### Computed substitution energy and density of states near the Fermi level for molybdenum-doped crystals that contain nitrogen

The table we put together listed the substitution energy and density of states near the Fermi level of 8 molybdenum-doped crystals that contain nitrogen, all calculated with r2SCAN in VASP.

| crystal | crystal structure | defect | substitution energy (eV) | DOS within 0.4 eV of the Fermi level (states/eV per atom) |
|---|---|---|---|---|
| Zr2InN | P6_3/mmc | Mo-doped, cell of 32 atoms | 2.4 | 0.412 |
| ZrHf2Ti2N5 | C2/m | Mo-doped, cell of 30 atoms | 2.8 | 0.351 |
| ZrHf3N4 | P4/mmm | Mo-doped, cell of 32 atoms | 3.1 | 0.303 |
| Ta3WN4 | P-6m2 | Mo-doped, cell of 32 atoms | 1.8 | 0.302 |
| Zr3NbC2N2 | R-3m | Mo-doped, cell of 32 atoms | 1.5 | 0.302 |
| HfTi2CN2 | P-3m1 | Mo-doped, cell of 24 atoms | 2.4 | 0.286 |
| Zr5C3N2 | R-3m | Mo-doped, cell of 30 atoms | 3.0 | 0.243 |
| TaNb5N6 | Cm | Mo-doped, cell of 36 atoms | 1.9 | 0.153 |

Knowing the density of states near the Fermi level of a crystal in this set told us little about its substitution energy. The density of states near the Fermi level alone did not settle the substitution energy. Mo-doped ZrHf3N4 at 0.303 states/eV per atom and Mo-doped Zr3NbC2N2 at 0.302 states/eV per atom were close in density of states near the Fermi level, yet their substitution energies were 3.1 eV and 1.5 eV. Mo-doped ZrHf3N4 stood out with the highest substitution energy of the set, 3.1 eV, and Mo-doped Zr3NbC2N2 with the lowest substitution energy, 1.5 eV. Among the 3 crystals that contain hafnium, the average substitution energy was 2.8 eV, against 2.1 eV among all the others. Each defect was neutral, and its energy counted atoms as exchanged with the pure elements.